### The lattice parameter c, product of resistivity and mean free path and formation energy of crystals of space group R3m that contain carbon

The following data cover 9 crystals of space group R3m that contain carbon. Their lattice parameter c, product of resistivity and mean free path and formation energy were calculated with PBEsol, using GPAW 26.7.0.

| crystal | c (Å) | resistivity × mean free path (×10⁻¹⁶ Ω m²) | formation energy (eV/atom) |
|---|---|---|---|
| ZrTaCN | 15.6526 | 9.199 | -1.237 |
| NbVCS | 17.1253 | 12.220 | -0.819 |
| NbVPC | 17.1865 | 10.661 | -0.656 |
| TiTaC | 14.4829 | 10.096 | -0.623 |
| Ta2GaC | 20.4921 | 12.673 | -0.582 |
| TaMoCN | 15.2690 | 9.618 | -0.550 |
| NbVBC | 15.0706 | 10.959 | -0.506 |
| WMoC | 14.4787 | 8.324 | -0.097 |
| NbSiC2 | 16.5648 | 13.831 | 0.130 |

Where the product of resistivity and mean free path is larger, the lattice parameter c is generally larger too. The tendency does not hold for TiTaC and ZrTaCN. Here the crystal with the larger product of resistivity and mean free path, TiTaC (10.096 ×10⁻¹⁶ Ω m² against 9.199 ×10⁻¹⁶ Ω m²), has the smaller lattice parameter c (14.4829 Å against 15.6526 Å). For the 4 crystals that contain niobium, the product of resistivity and mean free path averages 11.918 ×10⁻¹⁶ Ω m². The remaining entries average 9.982 ×10⁻¹⁶ Ω m². The product of resistivity and mean free path ranges from 8.324 ×10⁻¹⁶ Ω m² for WMoC to 13.831 ×10⁻¹⁶ Ω m² for NbSiC2.